# Calculated band gap, surface energy, electron affinity and mean nearest-neighbour distance of films with (10-11) faces that contain oxygen

For 8 films with (10-11) faces that contain oxygen, I ran PBEsol calculations in the unnamed code and collected the band gap, surface energy, electron affinity and mean nearest-neighbour distance in the table below.

```
crystal         crystal structure    film  band gap (eV)  surface energy (J/m²)  electron affinity (eV)  mean nearest-neighbour distance (Å)
CaSnO3(10-11)                 R-3   4.5 Å            2.5                   0.95                   2.261                                2.113
CdTiO3(10-11)                 R-3  17.3 Å            2.8                   1.08                   3.449                                1.924
ZnGeO3(10-11)                 R-3   4.1 Å            2.2                   0.78                   4.374                                1.888
TiO2(10-11)                P6_222   3.9 Å            2.7                   0.54                   4.749                                1.863
GaInO3(10-11)                 R-3   8.6 Å            1.2                   1.65                   5.236                                1.922
Ag6TeO6(10-11)                R-3  10.0 Å            0.2                   0.38                   5.320                                2.056
In2O3(10-11)                 R-3c   9.1 Å            1.0                   1.54                   5.591                                2.066
GeO2(10-11)                P3_121   6.9 Å            1.7                   1.19                   6.034                                1.719
```

Ag6TeO6(10-11) sits at the low end with a band gap of 0.2 eV, and CdTiO3(10-11) at the high end with 2.8 eV. The band gap and the electron affinity tend to move in opposite directions in this table. Compare GeO2(10-11) with Ag6TeO6(10-11): at 1.7 eV against 0.2 eV, the band gap of GeO2(10-11) is larger, while its electron affinity of 6.034 eV is larger than the 5.320 eV of Ag6TeO6(10-11).